The table below gives the work function and density of states near the Fermi level of 15 films that contain cobalt, as calculated with revPBE in GPAW. The crystal structures had been relaxed with PBEsol before these calculations were made.

```json
[
  {"crystal": "FeCo3(11-20)", "crystal structure": "P-6m2", "film": "3.7 Å", "work function (eV)": 3.052, "DOS within 0.2 eV of the Fermi level (states/eV per atom)": 1.1},
  {"crystal": "ZrTiCo2(110)", "crystal structure": "–", "film": "8 Å, Zr at the surface", "work function (eV)": 3.383, "DOS within 0.2 eV of the Fermi level (states/eV per atom)": 0.8},
  {"crystal": "Fe4Co(100)", "crystal structure": "–", "film": "11 Å, Fe at the surface", "work function (eV)": 3.398, "DOS within 0.2 eV of the Fermi level (states/eV per atom)": 0.8},
  {"crystal": "Co3Cu(100)", "crystal structure": "I4/mmm", "film": "5.2 Å", "work function (eV)": 3.776, "DOS within 0.2 eV of the Fermi level (states/eV per atom)": 1.3},
  {"crystal": "TiCo(110)", "crystal structure": "–", "film": "8 Å, Ti at the surface", "work function (eV)": 3.976, "DOS within 0.2 eV of the Fermi level (states/eV per atom)": 0.9},
  {"crystal": "Ti2CoCuSb2(11-20)", "crystal structure": "R3m", "film": "4.2 Å", "work function (eV)": 4.056, "DOS within 0.2 eV of the Fermi level (states/eV per atom)": 1.5},
  {"crystal": "CoCu3(111)", "crystal structure": "Cu3Au type", "film": "8.2 Å", "work function (eV)": 4.290, "DOS within 0.2 eV of the Fermi level (states/eV per atom)": 0.9},
  {"crystal": "ZrCo2Si2(100)", "crystal structure": "I4/mmm", "film": "7.4 Å", "work function (eV)": 4.409, "DOS within 0.2 eV of the Fermi level (states/eV per atom)": 1.0},
  {"crystal": "CoB(001)", "crystal structure": "Pnma", "film": "7.8 Å", "work function (eV)": 4.711, "DOS within 0.2 eV of the Fermi level (states/eV per atom)": 0.7},
  {"crystal": "AlGaCo2(110)", "crystal structure": "P4/mmm", "film": "8.0 Å", "work function (eV)": 4.738, "DOS within 0.2 eV of the Fermi level (states/eV per atom)": 0.7},
  {"crystal": "AlCo2Si2(11-20)", "crystal structure": "P-3m1", "film": "7.8 Å", "work function (eV)": 4.748, "DOS within 0.2 eV of the Fermi level (states/eV per atom)": 0.6},
  {"crystal": "CoNiSi4(101)", "crystal structure": "P4/mmm", "film": "9.2 Å", "work function (eV)": 4.948, "DOS within 0.2 eV of the Fermi level (states/eV per atom)": 0.2},
  {"crystal": "CoSi2(111)", "crystal structure": "fluorite", "film": "9.2 Å", "work function (eV)": 5.022, "DOS within 0.2 eV of the Fermi level (states/eV per atom)": 0.7},
  {"crystal": "CoP(001)", "crystal structure": "Pnma", "film": "5.5 Å", "work function (eV)": 5.092, "DOS within 0.2 eV of the Fermi level (states/eV per atom)": 0.7},
  {"crystal": "CoB4(010)", "crystal structure": "Pnnm", "film": "10.6 Å", "work function (eV)": 5.375, "DOS within 0.2 eV of the Fermi level (states/eV per atom)": 0.4}
]
```

A tendency can be seen for the work function to be smaller where the density of states near the Fermi level is higher. An exception is seen with Ti2CoCuSb2(11-20) and ZrTiCo2(110): Ti2CoCuSb2(11-20) has the higher density of states near the Fermi level (1.5 states/eV per atom against 0.8 states/eV per atom), yet its work function (4.056 eV) is larger than that of ZrTiCo2(110) (3.383 eV). The tendency is also broken by ZrCo2Si2(100) and Fe4Co(100). Although a higher density of states near the Fermi level is found for ZrCo2Si2(100) (1.0 states/eV per atom, compared with 0.8 states/eV per atom for Fe4Co(100)), its work function, 4.409 eV, is larger than the 3.398 eV of Fe4Co(100). The work function ranges from 3.052 eV for FeCo3(11-20) to 5.375 eV for CoB4(010). The 3 crystals that contain titanium have a mean work function of 3.805 eV, and the others one of 4.463 eV.